Computed values for point defects in crystals that contain cobalt: substitution energy and change in volume per atom

The following data cover 8 point defects in crystals that contain cobalt. Their substitution energy and change in volume per atom were calculated with MACE-MPA-0, using MACE.

```
crystal     crystal structure                      defect  substitution energy (eV)  change in volume (%)
Co2NiIrSi4                 Pm  Cu-doped, cell of 32 atoms                     1.245                   0.9
CoRu                   P4/mmm  Cu-doped, cell of 32 atoms                     0.063                  -0.3
NbCoSb           half-Heusler  Ga-doped, cell of 24 atoms                    -0.318                  -1.2
CoSi2                fluorite  Rh-doped, cell of 24 atoms                     0.708                   1.1
FeCoNiPt                 Pmmm  Al-doped, cell of 32 atoms                    -1.312                   0.7
AlCo                CsCl type  Ga-doped, cell of 32 atoms                     0.637                   0.2
Co                        fcc  Ni-doped, cell of 27 atoms                    -0.015                   0.1
Co3Ni2Si10               C2/m  Cu-doped, cell of 30 atoms                     1.989                   1.0
```

The values of change in volume per atom span the interval between Ga-doped NbCoSb, with -1.2 %, and Rh-doped CoSi2, with 1.1 %. The substitution energies and changes in volume per atom broadly rise together: crystals with a higher substitution energy mostly show a larger change in volume per atom. One departure from the tendency involves Cu-doped CoRu and Al-doped FeCoNiPt. Although Cu-doped CoRu has the higher substitution energy of the two, at 0.063 eV against -1.312 eV, its change in volume per atom of -0.3 % is smaller than the 0.7 % of Al-doped FeCoNiPt. Taking the 3 crystals that contain silicon separately gives a mean change in volume per atom of 1.0 %, while the remaining crystals average -0.1 %.

All defects are taken to be neutral, with energies referred to exchange of atoms with the pure elements.